## Mean nearest-neighbour distance, ionisation energy and surface energy for a set of films that contain oxygen

Below are the mean nearest-neighbour distance, ionisation energy and surface energy of 6 films that contain oxygen. All values come from HSE06 calculations run in VASP.

```
crystal	crystal structure	film	mean nearest-neighbour distance (Å)	ionisation energy (eV)	surface energy (J/m²)
KTlO(010)	C2/m	3.6 Å	2.44	4.626	0.3
In2O3(0001)	R-3c	4.9 Å	2.02	6.236	1.3
ZrGeO4(101)	I4_1/a	13.3 Å	1.82	7.163	1.6
TaNO(100)	P2_1/c	9.8 Å	1.98	7.622	1.4
SnO2(101)	rutile	5.3 Å	1.99	8.413	1.5
Ta2ZnO6(001)	P4_2/mnm	4.6 Å	1.86	9.027	2.7
```

Looking at the ionisation energy, Ta2ZnO6(001) comes out on top with 9.027 eV, and KTlO(010) comes last with 4.626 eV. The ionisation energy and the surface energy mostly move together here. A crystal with a higher ionisation energy usually also has a higher surface energy. One exception is TaNO(100) compared with ZrGeO4(101): TaNO(100) has the higher ionisation energy of the two (7.622 eV against 7.163 eV), yet its surface energy is lower (1.4 J/m² against 1.6 J/m²).